Calculated band gaps of crystals of four elements

For this exercise, 10 crystals of four elements were calculated with HSE03 in VASP 6.6.1, and the table gives their band gaps. These calculations start from structures that had already been relaxed with PBEsol. Unlike the other columns, the mean atomic mass comes straight from the formula and not from the calculations.

```
crystal            band gap (eV)  mean atomic mass (u)
K3NaS2O8 (P-3m1)             7.1                  23.7
Zn3BeSeS3 (P3m1)             3.0                  47.5
AlGaCdS4 (I-4)               3.4                  48.2
Ca2Zn2SeS3 (P3m1)            2.4                  48.3
HfCd2SnO6 (R3)               3.4                  61.8
MgZnPbS3 (P3m1)              1.2                  65.5
GaIn2AsP2 (P3m1)             0.6                  72.7
HfSnPb2O6 (I4mm)             3.3                  80.8
Cd6Te2Se3S (P3m1)            0.0                  99.9
AlGaIn2Sb4 (P3m1)            0.2                 101.7
```

- If we order the crystals by band gap, the mean atomic mass mostly falls along the list.
- Check HfCd2SnO6 and Zn3BeSeS3 for yourself. HfCd2SnO6 has the larger band gap (3.4 eV, against 3.0 eV for Zn3BeSeS3), yet its mean atomic mass (61.8 u) is higher than that of Zn3BeSeS3 (47.5 u).
- Averaged over the 3 crystals that contain oxygen, the band gap is 4.6 eV, against 1.5 eV for the remaining crystals.
- The largest band gap in the table is that of K3NaS2O8, at 7.1 eV. At the other end stands Cd6Te2Se3S, with 0.0 eV.